Table of gap between filled and empty levels and maximum atomic spin moment for point defects in crystals that contain sulfur

Listed below are 6 point defects in crystals that contain sulfur. For each, the gap between filled and empty levels and maximum atomic spin moment were calculated with HSE03, using VASP 6.6.1. A prior relaxation with PBE+D3(BJ) provided the structures for these calculations.

| crystal | crystal structure | defect | gap between filled and empty levels (eV) | max. spin moment of an atom (μB) |
|---|---|---|---|---|
| W2SeS3 | R3m | Cl-doped, cell of 24 atoms | 0.000 | 0.27 |
| Al4Se3S | P3m1 | As-doped, cell of 32 atoms | 0.000 | 0.21 |
| MoS2 | P6_3/mmc | Bi-doped, +1% biaxial strain in the (0001) plane, cell of 24 atoms | 0.000 | 0.25 |
| Bi4Te3S3 | C2/m | Bi vacancy (site 1 of 2), cell of 29 atoms | 0.344 | 0.29 |
| TiSnSeS3 | P3m1 | Se vacancy, cell of 23 atoms | 0.503 | 0.63 |
| Hf2TiS6 | C2/m | V-doped, cell of 36 atoms | 0.519 | 1.06 |

The maximum atomic spin moment mostly rises with the gap between filled and empty levels. Crystals with a larger gap between filled and empty levels usually show a larger maximum atomic spin moment.